Calculations with LDA, carried out in the unnamed plane-wave code, give the density and volume per atom of the 10 crystals of space group R3m that contain tin listed below. Derived from the formula alone, the mean atomic mass is not a calculated result. Compared with measurement, LDA usually gives slightly smaller volumes and hence slightly higher densities.

| crystal | density (g/cm³) | mean atomic mass (u) | volume per atom (Å³) |
|---|---|---|---|
| SiSn | 4.652 | 73 | 26.20 |
| Ti2Si3Sn2C3 | 5.039 | 45 | 14.94 |
| Ti2Sn2Pb3C3 | 8.329 | 99 | 19.75 |
| Hf3Ge2Sn2C3 | 8.574 | 95 | 18.48 |
| Nb2Si3Sn2C3 | 6.018 | 54 | 15.00 |
| Hf2Sn2Pb3C3 | 10.226 | 125 | 20.33 |
| Hf2Si3Sn2C3 | 7.553 | 71 | 15.71 |
| Si2GeSn | 4.386 | 62 | 23.43 |
| MgSnN2 | 5.194 | 43 | 13.67 |
| Zr2Si3Sn2C3 | 5.645 | 54 | 15.89 |

SiSn has the largest volume per atom in the table, 26.20 Å³, and MgSnN2 the smallest volume per atom, 13.67 Å³. On the whole, a larger volume per atom goes with a higher mean atomic mass in this table. An exception to the tendency is found in Si2GeSn and Hf3Ge2Sn2C3, where the volume per atom is larger for Si2GeSn (23.43 Å³ versus 18.48 Å³) while the mean atomic mass of Si2GeSn is lower (62 u versus 95 u). Averaged over the 7 crystals that contain carbon, the volume per atom is 17.16 Å³. For the remaining crystals the mean is 21.10 Å³.